For 9 films with (100) faces, the density of states near the Fermi level and work function given here were computed at the r2SCAN level using VASP. The crystal structures used here had previously been relaxed with PBEsol.

| crystal | crystal structure | film | DOS within 0.2 eV of the Fermi level (states/eV per atom) | work function (eV) |
|---|---|---|---|---|
| MgAg3(100) | I4/mmm | 4.1 Å | 0.364 | 4.08 |
| NiSi(100) | Pmmn | 7.4 Å | 0.416 | 4.95 |
| HfTiSi3Ge(100) | C2 | 8.6 Å | 0.416 | 4.11 |
| YAlSi(100) | Cmcm | 8.0 Å | 0.437 | 3.54 |
| CaPd2SbAs(100) | – | 9 Å, Sb at the surface | 0.478 | 4.28 |
| BaNiS2(100) | P4/nmm | 10.8 Å | 0.516 | 3.94 |
| HfTiN(100) | Cmmm | 10.4 Å | 0.544 | 3.63 |
| GaMoAs(100) | I4mm | 8.2 Å | 0.561 | 4.53 |
| TaVN2(100) | Imm2 | 8.5 Å | 0.617 | 4.41 |

The density of states near the Fermi level and the work function appear to be unrelated for the crystals considered here.